**Table of density of states near the Fermi level and Fermi velocity, crystals of three elements**

Calculation setup: AM05, code ABINIT 10.8.3. The table gives density of states near the Fermi level and Fermi velocity for 12 crystals of three elements. Geometries come from an earlier relaxation with PBEsol.

| crystal | DOS within 0.2 eV of the Fermi level (states/eV per atom) | mean Fermi velocity (×10⁵ m/s) |
|---|---|---|
| AlCu2Mo (F-43m) | 1.1 | 2.0 |
| Li2PdSb (F-43m) | 0.3 | 8.2 |
| WMoN2 (P-3m1) | 0.4 | 7.4 |
| NaInO (P4/mmm) | 0.2 | 6.0 |
| Li2AlPd (F-43m) | 0.4 | 8.5 |
| InAuO (P4/mmm) | 0.3 | 6.3 |
| Li2GaPd (F-43m) | 0.4 | 8.6 |
| TaInS2 (P-6m2) | 0.3 | 5.1 |
| KTiSe2 (R3m) | 0.6 | 2.4 |
| AlNiCu2 (F-43m) | 0.4 | 8.2 |
| Li2InPd (F-43m) | 0.4 | 8.9 |
| InAgO (P4/mmm) | 0.2 | 6.5 |

Of all entries, Li2InPd has the highest Fermi velocity, at 8.9 ×10⁵ m/s. AlCu2Mo has the lowest, at 2.0 ×10⁵ m/s. There is no discernible trend of Fermi velocity with density of states near the Fermi level among these entries. Splitting the table, the 4 crystals that contain palladium average 8.6 ×10⁵ m/s in Fermi velocity, against 5.5 ×10⁵ m/s for all others. The substitution series Li2AlPd 8.5 ×10⁵ m/s, Li2GaPd 8.6 ×10⁵ m/s, Li2InPd 8.9 ×10⁵ m/s shows Fermi velocity rising with every step down the group.